Maximum gap near the Fermi level, change in volume per atom and substitution energy of point defects in crystals that contain tin

For 9 point defects in crystals that contain tin, the maximum gap near the Fermi level, change in volume per atom and substitution energy given below were obtained from PBEsol calculations carried out in Quantum ESPRESSO.

```
crystal,crystal structure,defect,max. gap near the Fermi level (eV),change in volume (%),substitution energy (eV)
Ge3Sn3N8,P-6,"S-doped, cell of 28 atoms",0.3,5.16,0.90
SnS2,I4_1/amd,"Ca-doped, cell of 24 atoms",0.9,3.44,-0.46
GeSn3O8,Pmmm,"Bi-doped, cell of 24 atoms",1.1,3.48,2.87
ZnCdSn2O6,R3,"In-doped, cell of 40 atoms",1.2,0.07,2.16
BaSnO3,cubic perovskite,"Nb-doped, cell of 35 atoms",1.3,1.34,-3.63
SnPbF4,C222_1,"Sb-doped, cell of 24 atoms",2.5,-0.44,2.22
HfSi2SnO8,I-4m2,"B-doped, cell of 36 atoms",2.5,-1.26,3.86
SrSnF4,R-3m,"H-doped, cell of 24 atoms",2.7,-0.12,4.43
Sr2HfSnO6,I4/m,"Pb-doped, cell of 40 atoms",3.0,1.21,2.96
```

Maximum gap near the Fermi level and change in volume per atom are negatively correlated in this set: crystals whose maximum gap near the Fermi level is larger mostly have a smaller change in volume per atom. One exception concerns Pb-doped Sr2HfSnO6 and Sb-doped SnPbF4. The maximum gap near the Fermi level is larger for Pb-doped Sr2HfSnO6 (3.0 eV) than for Sb-doped SnPbF4 (2.5 eV), whereas the change in volume per atom is larger for Pb-doped Sr2HfSnO6 (1.21 %) than for Sb-doped SnPbF4 (-0.44 %). With 5.16 %, S-doped Ge3Sn3N8 has the largest change in volume per atom of all entries, whereas the change in volume per atom of B-doped HfSi2SnO8, -1.26 %, is the smallest.